Consider the following 17 crystals of space group P6_3/mmc. Their formation energy and mean nearest-neighbour distance were calculated using UPET 0.3.1 at the PET-OMAD-S level, and the results are given in the table. Unlike the other columns, the mean atomic mass needs no calculation beyond the formula itself.

| crystal | mean atomic mass (u) | formation energy (eV/atom) | mean nearest-neighbour distance (Å) |
|---|---|---|---|
| TiN | 30.94 | -1.6804 | 2.116 |
| RuB2 | 40.90 | -0.3028 | 1.953 |
| Al3Ag | 47.20 | 0.1538 | 2.626 |
| Nb3AlC2 | 54.95 | -0.6018 | 2.289 |
| Nb2AlC | 56.20 | -0.5754 | 2.341 |
| Nb2PC | 57.20 | -0.8829 | 2.298 |
| Mg3ZnAg2 | 59.01 | 0.0590 | 2.706 |
| Mg3Pt2 | 92.62 | -0.5176 | 2.649 |
| ZnAg3 | 97.25 | -0.0447 | 2.799 |
| ZnSn3 | 105.38 | 0.1011 | 3.175 |
| ZrPbSe3 | 107.07 | -0.7486 | 2.815 |
| Ag3Pd | 107.51 | -0.0333 | 2.815 |
| Zn2Pb | 112.65 | 0.0869 | 2.865 |
| Mg2PtPb | 112.72 | -0.3586 | 2.699 |
| MgGaAu2 | 121.99 | -0.4451 | 2.699 |
| HgSn3 | 139.18 | 0.0310 | 3.253 |
| AgAu2 | 167.27 | 0.0479 | 2.704 |

Looking down the mean nearest-neighbour distance column, the values run from 1.953 Å for RuB2 up to 3.253 Å for HgSn3. As a general tendency, where the mean nearest-neighbour distance is larger, the mean atomic mass is higher too. Compare ZnSn3 with AgAu2: ZnSn3 has the larger mean nearest-neighbour distance, 3.175 Å as against 2.704 Å, and yet its mean atomic mass (105.38 u) is lower than that of AgAu2 (167.27 u). Although Mg3ZnAg2 and AgAu2 share practically the same mean nearest-neighbour distance (2.706 Å, 2.704 Å), their mean atomic masses of 59.01 u and 167.27 u are clearly apart.